# Values of volume per atom and elastic constant C33 in crystals of space group I-42d

Using UPET 0.3.1 and PET-MAD-S 1.6, we obtained the volume per atom and elastic constant C33 of 11 crystals of space group I-42d, listed in the table that follows. We include the mean atomic mass for reference. It is obtained from the formula, not computed.

\begin{tabular}{lrrr}
\hline
crystal & volume per atom (Å³) & C33 (GPa) & mean atomic mass (u) \\
\hline
GeSn2N4 & 13.6 & 193.8 & 52.3 \\
CuBiN2 & 14.5 & 170.7 & 75.1 \\
BSi2As & 16.2 & 182.4 & 35.5 \\
AgGaS2 & 21.5 & 69.9 & 60.4 \\
YCuS2 & 23.1 & 95.0 & 54.1 \\
SiSnAs2 & 24.4 & 42.2 & 74.2 \\
SiPbAs2 & 25.5 & 44.5 & 96.3 \\
ZnSiSb2 & 27.5 & 83.0 & 84.2 \\
CdSnAs2 & 28.4 & 70.3 & 95.2 \\
TlCuTe2 & 31.4 & 58.7 & 130.8 \\
CdSnBi2 & 38.2 & 50.4 & 162.3 \\
\hline
\end{tabular}

The elastic constant C33 ranges from 42.2 GPa for SiSnAs2 to 193.8 GPa for GeSn2N4. As a rule, though not a strict one, the elastic constant C33 decreases as the volume per atom increases.

Compare CdSnAs2 and SiSnAs2. CdSnAs2 has the larger volume per atom, 28.4 Å³ against 24.4 Å³, yet the elastic constant C33 of CdSnAs2, at 70.3 GPa, is higher than the 42.2 GPa of SiSnAs2. The tendency also fails for ZnSiSb2 compared with AgGaS2. The volume per atom of ZnSiSb2 is larger (27.5 Å³ against 21.5 Å³), and yet its elastic constant C33 is higher than that of AgGaS2 (83.0 GPa against 69.9 GPa).